The table lists the distance to the site's neighbours, maximum atomic spin moment, maximum gap near the Fermi level and change in volume per atom of 7 point defects in crystals that contain hydrogen, calculated with PBE in VASP 6.6.1.

| crystal | crystal structure | defect | mean distance to neighbours (Å) | max. spin moment of an atom (μB) | max. gap near the Fermi level (eV) | change in volume (%) |
|---|---|---|---|---|---|---|
| Al2P3H3O9 | P6_3/m | Cl-doped, cell of 34 atoms | 2.331 | 0.28 | 2.5 | 5.60 |
| LiH2N | Fddd | 12.5% Si | 1.526 | 0.24 | 0.9 | 11.52 |
| NaH | I4/mmm | Ba-doped, +1% biaxial strain in the (001) plane, cell of 32 atoms | 2.627 | 0.19 | 2.7 | 4.06 |
| Li4H3BrO3 | P2_1/m | 6.25% Co | 2.146 | 1.80 | 2.3 | 0.03 |
| Na2HCl | C2/m | O-doped, +0.5% biaxial strain in the (10-10) plane, cell of 36 atoms | 2.518 | 0.65 | 3.7 | -1.56 |
| CaHClO | P6_3mc | 12.5% P | 1.402 | 0.35 | 3.1 | 7.96 |
| LaHO | P4/nmm | 12.5% N | 2.461 | 0.41 | 2.0 | 0.69 |

On the whole, the change in volume per atom falls as the maximum atomic spin moment rises, though the trend admits exceptions. CaHClO with 12.5% P has a larger maximum atomic spin moment than Ba-doped NaH (0.35 μB against 0.19 μB), yet its change in volume per atom is larger, at 7.96 % against 4.06 %. LiH2N with 12.5% Si shows the largest change in volume per atom in the table (11.52 %), while O-doped Na2HCl shows the smallest change in volume per atom (-1.56 %).